The following table holds the elastic constant C11 and volume per atom of 10 crystals that contain tungsten. All values come from calculations with PET-OMat-S in UPET.

```
crystal   structure  C11 (GPa)  volume per atom (Å³)
Hf2W3N5       P-6m2        538                10.939
NbWB4         P-6m2        522                 9.587
AlPtW6         Pm-3        475                15.871
Ti2CrWC4       R-3m        468                 9.848
CrWMoC2         R3m        407                10.993
Ni8W         I4/mmm        368                11.245
WSiGe        P4/nmm        312                14.567
AlNi2W      Heusler        227                12.873
TiNiCuW        P4mm        174                13.713
ZrWTe8         P422         60                30.356
```

The table shows a tendency for the volume per atom to decrease as the elastic constant C11 increases. A comparison of AlPtW6 and Ni8W runs against this tendency. AlPtW6 has the higher elastic constant C11 of the two (475 GPa against 368 GPa), while its volume per atom (15.871 Å³) is larger than that of Ni8W (11.245 Å³). The largest value of the volume per atom belongs to ZrWTe8 (30.356 Å³) and the smallest to NbWB4 (9.587 Å³).